The following table gives minimum direct gaps for 19 crystals that contain selenium, as calculated by Quantum ESPRESSO at the LDA level. All structures had been relaxed beforehand using r2SCAN. Mean atomic mass is derived from the formula, not from the calculations.

| crystal | mean atomic mass (u) | minimum direct gap (eV) |
|---|---|---|
| Tl3AsSe3 (R3m) | 132.1 | 0.66 |
| Hg2Pb4SeS5 (P3m1) | 122.4 | 0.16 |
| Hg2GeSe4 (I-4) | 112.8 | 0.28 |
| ZnCd3Te3Se (R3m) | 108.0 | 0.16 |
| Ge2SnTe2Se (Cm) | 99.7 | 0.37 |
| GeSnTeSe (R3m) | 99.5 | 0.43 |
| MgPb2SeS2 (I4/mmm) | 97.0 | 1.15 |
| CdSe (zinc blende) | 95.7 | 0.25 |
| Zn6Te5Se (P31m) | 92.4 | 0.88 |
| Rb2Pd3Se4 (Fddd) | 89.6 | 0.91 |
| Ge2TeSe (Cm) | 88.0 | 0.65 |
| Ge2Sb2Se5 (Cm) | 87.1 | 0.16 |
| GaInSeS (Pmn2_1) | 73.9 | 1.38 |
| Zn2CdSe2S (Imm2) | 72.2 | 0.76 |
| Mg3Te2Se (C222) | 67.8 | 1.01 |
| Zn3CdSeS3 (Amm2) | 60.5 | 0.84 |
| MgAl2Se4 (I-42m) | 56.3 | 1.95 |
| Mg3Se2S (P3m1) | 43.8 | 2.45 |
| GeSe2O6 (P2_1/c) | 36.3 | 4.04 |

A higher mean atomic mass mostly goes with a smaller minimum direct gap. Tl3AsSe3 departs from the tendency relative to Ge2Sb2Se5: mean atomic mass 132.1 u against 87.1 u, minimum direct gap 0.66 eV against 0.16 eV. Its minimum direct gap is thus larger although its mean atomic mass is higher.